**Defect formation energy and outward shift of the neighbours across point defects in crystals that contain mercury**

We calculate the defect formation energy and outward shift of the neighbours of 17 point defects in crystals that contain mercury with PBEsol in Quantum ESPRESSO and collect the values in the table below.

| crystal | crystal structure | defect | defect formation energy (eV) | mean outward shift of neighbours (Å) |
|---|---|---|---|---|
| CdHgS2 | P-4m2 | Hg-on-S antisite, cell of 32 atoms | 2.74 | 0.27 |
| HgSe | zinc blende | Hg-on-Se antisite, cell of 32 atoms | 1.49 | 0.21 |
| Zn4HgSe2S3 | R3m | Hg-on-Zn antisite (site 4 of 4), cell of 30 atoms | 1.32 | 0.17 |
| CsHgF3 | P4/mmm | Cs vacancy, −1.2% biaxial strain in the (001) plane, cell of 29 atoms | 4.95 | 0.15 |
| Cd3Hg2Te3Se2 | R3m | Te-on-Se antisite (next to 4 Cd), cell of 30 atoms | 0.31 | 0.13 |
| V6HgGe | Pm-3 | Hg-on-Ge antisite, cell of 32 atoms | 1.65 | 0.12 |
| HgPbS2 | R3m | Hg vacancy, cell of 27 atoms | 2.01 | 0.12 |
| Hg6Te3Se2S | P3m1 | Se vacancy (site 1 of 2), cell of 35 atoms | 1.64 | 0.01 |
| Zr3Hg | Pm-3n | Zr-on-Hg antisite, cell of 32 atoms | 2.02 | 0.00 |
| HgRu2Si | P4/mmm | Ru vacancy, cell of 31 atoms | 0.70 | -0.03 |
| Cd3Hg3Se4S2 | P3m1 | Hg vacancy (site 1 of 3), cell of 35 atoms | 2.53 | -0.07 |
| HgPt10Si2Pb | Pmmm | Si vacancy, cell of 27 atoms | 4.52 | -0.08 |
| ZnHgS2 | P6_3mc | S vacancy (next to 1 Hg and 3 Zn), cell of 31 atoms | 2.22 | -0.16 |
| LaTlHg2 | Heusler | Tl vacancy, cell of 31 atoms | 0.96 | -0.28 |
| Cd2HgTe3 | I-4m2 | Hg vacancy, cell of 29 atoms | 1.79 | -0.32 |
| Sr4CdHgGe2 | R-3m | Sr vacancy (next to 1 Cd, 4 Ge and 3 Hg), cell of 31 atoms | 1.30 | -0.57 |
| CdHg2Te3 | P3m1 | Te vacancy (next to 1 Cd and 3 Hg), cell of 23 atoms | 1.45 | -0.66 |

The Hg-on-S antisite in CdHgS2 has the largest outward shift of the neighbours in the table, 0.27 Å, and the Te vacancy in CdHg2Te3 the smallest, -0.66 Å. Sorting by the outward shift of the neighbours leaves the defect formation energy without any clear pattern.

All defects here are neutral. Their energies assume that atoms are exchanged with the pure elements.